### Calculated maximum gap near the Fermi level and maximum atomic spin moment for point defects in crystals that contain zinc

For 8 point defects in crystals that contain zinc, the maximum gap near the Fermi level and maximum atomic spin moment were calculated with HSE06 using VASP. The values are given below. The crystal structures had been relaxed beforehand with r2SCAN, a different method from the one used here.

```
crystal,crystal structure,defect,max. gap near the Fermi level (eV),max. spin moment of an atom (μB)
Cu2ZnSnS4,I-4,"Ta-doped, cell of 32 atoms",0.97,0.67
ZnS,P6_3mc,4.17% Pt,1.35,0.95
ZnGeN2,R-3m,"Ge vacancy, cell of 27 atoms",1.64,0.34
MgZnCd2S4,P3m1,"Zn vacancy, cell of 31 atoms",1.76,0.38
ZnTe,wurtzite,12.5% Fe,1.82,3.53
Zn4GeSnO8,F-43m,"Zn vacancy, cell of 27 atoms",1.85,0.24
ZnO,zinc blende,"As-doped, cell of 32 atoms",1.90,0.30
MgZnO2,R-3m,"Li-doped, cell of 32 atoms",4.03,0.17
```

The smallest maximum atomic spin moment is obtained for Li-doped MgZnO2 (0.17 μB) and the largest maximum atomic spin moment for ZnTe with 12.5% Fe (3.53 μB). Where a crystal has a larger maximum atomic spin moment than another, its maximum gap near the Fermi level is in most cases smaller. An exception is found for ZnTe with 12.5% Fe and Ta-doped Cu2ZnSnS4: ZnTe with 12.5% Fe has the larger maximum atomic spin moment of the two (3.53 μB against 0.67 μB), yet its maximum gap near the Fermi level is larger (1.82 eV against 0.97 eV).